The following table gives 7 crystals with the Heusler structure together with their Fermi velocity and maximum atomic spin moment, as obtained from PW91 calculations run in PySCF 2.15.1. The structures themselves come from an earlier relaxation with PBE, not from the method used for the properties.

```json
[
  {"crystal": "MnFe2Si", "mean Fermi velocity (×10⁵ m/s)": 1.344, "max. spin moment of an atom (μB)": 2.8},
  {"crystal": "LiErHg2", "mean Fermi velocity (×10⁵ m/s)": 6.514, "max. spin moment of an atom (μB)": 3.1},
  {"crystal": "MnCo2Si", "mean Fermi velocity (×10⁵ m/s)": 5.075, "max. spin moment of an atom (μB)": 3.3},
  {"crystal": "MnNi2Si", "mean Fermi velocity (×10⁵ m/s)": 4.182, "max. spin moment of an atom (μB)": 3.6},
  {"crystal": "LiNdHg2", "mean Fermi velocity (×10⁵ m/s)": 1.004, "max. spin moment of an atom (μB)": 3.8},
  {"crystal": "LiSmHg2", "mean Fermi velocity (×10⁵ m/s)": 1.362, "max. spin moment of an atom (μB)": 6.1},
  {"crystal": "LiGdHg2", "mean Fermi velocity (×10⁵ m/s)": 5.842, "max. spin moment of an atom (μB)": 7.2}
]
```

At one end of the range is LiGdHg2, whose maximum atomic spin moment is largest in the table at 7.2 μB, and at the other end is MnFe2Si, whose maximum atomic spin moment is smallest, at 2.8 μB. If you compare the Fermi velocity with the maximum atomic spin moment crystal by crystal, no clear trend appears. Averaged over the 3 crystals that contain silicon, the maximum atomic spin moment is 3.2 μB. For the remaining crystals the average is 5.0 μB.